## A comparison of minimum direct gaps in crystals that contain strontium

Listed below are the minimum direct gaps of 8 crystals that contain strontium, as obtained from calculations at the mTASK level with VASP 6.6.1. The crystal structures used in these calculations had previously been relaxed with r2SCAN. Unlike the other columns, the mean atomic mass is not a result of the calculations but is obtained from the formula of each crystal.

```
crystal             mean atomic mass (u)  minimum direct gap (eV)
SrBi2S6 (P-31m)                       78                    0.810
SrCaSn2O6 (P4/mmm)                    46                    3.151
SrBi2O6 (P-31m)                       67                    2.715
Sr2CdSe2F2 (P-4m2)                    69                    3.765
Sr2AuAs (Heusler)                    112                    1.755
SrCaZr2O6 (P4/mmm)                    41                    4.962
SrMoO4 (I4_1/a)                       41                    4.907
Sr2TaAlO6 (Fm-3m)                     48                    4.921
```

SrCaZr2O6 shows the largest minimum direct gap in the set, 4.962 eV, while the smallest minimum direct gap, 0.810 eV, is found for SrBi2S6. An inverse relation between minimum direct gap and mean atomic mass is apparent. Crystals whose minimum direct gap is larger generally have a lower mean atomic mass, though not in every case. One departure from the trend concerns Sr2CdSe2F2 and SrCaSn2O6. With 3.765 eV against 3.151 eV, Sr2CdSe2F2 has the larger minimum direct gap, but its mean atomic mass (69 u) is higher than that of SrCaSn2O6 (46 u).